Crystals that contain tellurium and their elastic constant C11, transverse speed of sound, longitudinal speed of sound and maximum zone-centre phonon frequency without LO shift

For 19 crystals that contain tellurium, the table gives the elastic constant C11, transverse speed of sound, longitudinal speed of sound and maximum zone-centre phonon frequency without LO shift. The calculations used PET-OMat-S as implemented in UPET.

```
crystal	C11 (GPa)	transverse speed of sound (km/s)	longitudinal speed of sound (km/s)	max. phonon at Γ, no LO shift (cm⁻¹)
Hg6Te3Se2S (P3m1)	58.39	1.3	2.71	228.7
ZnHg2Te2S (P3m1)	49.51	1.3	2.82	238.5
MgHg4Te2Se3 (R3m)	61.92	1.4	2.87	238.8
AlAuTe2 (P3m1)	59.01	1.2	2.96	302.3
Li2VTe2 (P-4m2)	40.43	1.5	3.02	326.8
Pb3TeSeS (P3m1)	70.45	1.7	3.03	173.0
Zn2HgTe3 (P3m1)	65.18	1.7	3.18	174.3
CrAgTe2 (P-3m1)	86.73	1.4	3.28	186.5
Cd2TeS (P3m1)	60.75	1.6	3.41	240.0
LiAl2AgTe4 (I-4)	47.24	1.8	3.43	318.9
Ge3SnTe4 (R-3m)	75.77	2.1	3.53	157.7
CoCu2SiTe4 (I-42m)	64.15	1.8	3.57	308.8
ZnInAsTe (R3m)	81.36	2.1	3.75	213.2
MnNiTeSe (P3m1)	101.52	1.6	3.80	178.3
NiCuTeSe (R3m)	123.59	1.9	4.02	184.5
Zn6Te3SeS2 (P31m)	83.58	2.1	4.03	278.9
Mg5TeSe4 (I-4m2)	65.68	2.1	4.30	311.4
Zn3TeS2 (I-4m2)	104.74	2.4	4.46	290.4
Mg5TeSe2S2 (I-4m2)	71.91	2.3	4.74	343.9
```

The longitudinal speed of sound is highest for Mg5TeSe2S2 and lowest for Hg6Te3Se2S. Crystals with a higher longitudinal speed of sound mostly have a higher transverse speed of sound as well. Compare MnNiTeSe and LiAl2AgTe4. The longitudinal speed of sound is 3.80 km/s for MnNiTeSe and 3.43 km/s for LiAl2AgTe4. The transverse speed of sound of MnNiTeSe, 1.6 km/s, is nevertheless lower than that of LiAl2AgTe4, 1.8 km/s. Averaged over the 4 crystals that contain mercury, the longitudinal speed of sound is 2.90 km/s. The other crystals average 3.69 km/s. The longitudinal speed of sound of ZnInAsTe (3.75 km/s) is close to that of MnNiTeSe (3.80 km/s). The transverse speed of sound, however, is 2.1 km/s for ZnInAsTe and 1.6 km/s for MnNiTeSe.